The distance to the site's neighbours, change in volume per atom and density of states near the Fermi level of zirconium-doped crystals

For 8 zirconium-doped crystals, the distance to the site's neighbours, change in volume per atom and density of states near the Fermi level were calculated with PBEsol, using Quantum ESPRESSO. The table collects the results.

| crystal | crystal structure | defect | mean distance to neighbours (Å) | change in volume (%) | DOS within 0.4 eV of the Fermi level (states/eV per atom) |
|---|---|---|---|---|---|
| HfTi3N4 | R-3m | Zr-doped, cell of 32 atoms | 2.2284 | 0.215 | 0.4 |
| Sc2BC2 | I4/mmm | Zr-doped, cell of 25 atoms | 2.3079 | 0.104 | 0.3 |
| V3Cr | Fm-3m | Zr-doped, cell of 32 atoms | 2.6259 | 1.963 | 1.3 |
| ScRu | CsCl type | Zr-doped, cell of 32 atoms | 2.7300 | 0.378 | 0.9 |
| YB6 | Pm-3m | Zr-doped, cell of 28 atoms | 3.0585 | 0.058 | 0.1 |
| Hf2Au | I4/mmm | Zr-doped, −0.75% biaxial strain in the (001) plane, cell of 27 atoms | 3.0700 | 0.120 | 0.5 |
| LaB6 | Pm-3m | Zr-doped, cell of 28 atoms | 3.0816 | −0.806 | 0.1 |
| SrPd5 | P6/mmm | Zr-doped, cell of 36 atoms | 3.2461 | −1.028 | 0.8 |

The largest change in volume per atom belongs to Zr-doped V3Cr (1.963 %), the smallest change in volume per atom to Zr-doped SrPd5 (−1.028 %). The change in volume per atom and the distance to the site's neighbours tend to move in opposite directions: a larger change in volume per atom usually comes with a smaller distance to the site's neighbours. Compare Zr-doped V3Cr with Zr-doped HfTi3N4: a larger change in volume per atom for Zr-doped V3Cr (1.963 % against 0.215 %) comes with a larger distance to the site's neighbours (2.6259 Å against 2.2284 Å).